### Densities of states near the Fermi level of crystals of two elements

Below you'll find densities of states near the Fermi level of 18 crystals of two elements, as calculated with HSE12s in the unnamed plane-wave code. All calculations start from structures already relaxed with r2SCAN. Unlike the other columns, the mean atomic mass follows from the formula alone.

```
crystal  structure  DOS within 0.2 eV of the Fermi level (states/eV per atom)  mean atomic mass (u)
Ta8Pt       I4/mmm                                                      0.590                182.52
AlAu5        P-62m                                                      0.245                168.64
Ta6Nb          R-3                                                      1.215                168.37
Ta3Pd2      I4/mmm                                                      0.529                151.14
Rh2Ir         Immm                                                      0.765                132.68
Rh2Ru         Immm                                                      0.693                102.30
AlAg5        P-62m                                                      0.229                 94.39
Nb7Ru       I4/mmm                                                      0.738                 93.93
AlRu5        P-62m                                                      0.923                 88.72
NiRh2         Immm                                                      0.934                 88.17
NbGe2       P6_222                                                      0.341                 79.39
V3Pd2       I4/mmm                                                      0.630                 73.13
Cu3Ge     P6_3/mmc                                                      0.210                 65.82
VGe2        P6_222                                                      0.417                 65.40
NbS      NiAs type                                                      0.536                 62.48
AlCu5        P-62m                                                      0.213                 57.45
Sc2O      I4_1/amd                                                      0.338                 35.30
Sc2N      I4_1/amd                                                      0.810                 34.64
```

For these crystals, knowing the density of states near the Fermi level tells you little about the mean atomic mass. The density of states near the Fermi level of Ta3Pd2 (0.529 states/eV per atom) is close to that of NbS (0.536 states/eV per atom). Their mean atomic mass, however, is 151.14 u and 62.48 u respectively.